**On the surface energy and density of states near the Fermi level of films with (100) faces**

The following table gives the surface energy and density of states near the Fermi level of 7 films with (100) faces. Every value in it was calculated with r2SCAN in VASP 6.6.1.

```
crystal         crystal structure    film  surface energy (J/m²)  DOS within 0.2 eV of the Fermi level (states/eV per atom)
Hf2TaSi2(100)              P4/mbm  10.2 Å                   2.80                                                       0.66
AlNi(100)                    C2/m  10.7 Å                   2.12                                                       0.56
SiC(100)                     Pmma   4.5 Å                   1.92                                                       0.44
VNi2(100)                    Immm   7.5 Å                   2.83                                                       0.97
Cd2TeSe(100)               P4/nmm   6.2 Å                   0.55                                                       0.29
BaPdSiGe2(100)               I4mm   9.0 Å                   0.76                                                       0.42
HfSi(100)                    Pnma  10.3 Å                   2.62                                                       0.48
```

Broadly, I see density of states near the Fermi level and surface energy rising and falling together here, in the sense that a higher density of states near the Fermi level tends to come with a higher surface energy. Compare AlNi(100) and HfSi(100). The density of states near the Fermi level is 0.56 states/eV per atom for AlNi(100) and 0.48 states/eV per atom for HfSi(100), the surface energy 2.12 J/m² and 2.62 J/m². Here the crystal with the higher density of states near the Fermi level has the lower surface energy, contrary to the trend. The surface energy ranges from 0.55 J/m² for Cd2TeSe(100) up to 2.83 J/m² for VNi2(100).